## Defect formation energy and maximum shift of a host atom of germanium interstitials from calculation

We calculate the defect formation energy and maximum shift of a host atom of 16 germanium interstitials with PBEsol, using the unnamed code, and collect the results in the table below.

| crystal | crystal structure | defect | defect formation energy (eV) | max. shift of a host atom (Å) |
|---|---|---|---|---|
| Ge2SnO6 | C2 | Ge interstitial, cell of 37 atoms | 1.18 | 1.48 |
| MgGeN2 | Pna2_1 | Ge interstitial, cell of 33 atoms | 6.75 | 1.16 |
| SiGe3Sn2 | P3m1 | Ge interstitial, cell of 25 atoms | 2.21 | 1.66 |
| Th2SiGe | Pmc2_1 | Ge interstitial, cell of 33 atoms | 1.91 | 0.57 |
| Si6GeC5 | Pmm2 | Ge interstitial, cell of 49 atoms | 4.70 | 0.76 |
| Si2Ge | P-3m1 | Ge interstitial, −1.2% biaxial strain in the (0001) plane, cell of 55 atoms | 3.41 | 0.15 |
| Si4GeC3 | Amm2 | Ge interstitial, cell of 49 atoms | 4.16 | 1.35 |
| Mg2TiGeO6 | R3 | Ge interstitial, cell of 41 atoms | 5.08 | 0.62 |
| Pt2SiGe | Pmc2_1 | Ge interstitial, cell of 33 atoms | 3.90 | 2.26 |
| Si9Ge | Cm | Ge interstitial, cell of 31 atoms | 3.39 | 0.20 |
| Ge3N4 | P6_3/m | Ge interstitial, cell of 43 atoms | 4.82 | 0.05 |
| Al2Ga2GeO8 | C2/m | Ge interstitial, cell of 27 atoms | 4.50 | 1.93 |
| PdGe | Pnma | Ge interstitial, cell of 33 atoms | 2.93 | 2.00 |
| Ge | P6_3/mmc | Ge interstitial, cell of 49 atoms | 2.77 | 0.09 |
| Si5Ge5SnC | Pm | Ge interstitial, cell of 25 atoms | 0.72 | 0.79 |
| SiGe5N8 | Pm | Ge interstitial, cell of 29 atoms | 4.42 | 0.46 |

In this table the maximum shift of a host atom does not follow the defect formation energy in any clear way. The defect formation energy ranges from 0.72 eV for the Ge interstitial in Si5Ge5SnC up to 6.75 eV for the Ge interstitial in MgGeN2. The mean defect formation energy is 1.37 eV for the 3 crystals that contain tin and 4.06 eV for the rest. The defect formation energy is 4.50 eV for the Ge interstitial in Al2Ga2GeO8 and 4.42 eV for the Ge interstitial in SiGe5N8, almost equal. The maximum shift of a host atom, however, is 1.93 Å for the Ge interstitial in Al2Ga2GeO8 and 0.46 Å for the Ge interstitial in SiGe5N8. The defects here are neutral, and the pure elements serve as the reference for the exchanged atoms.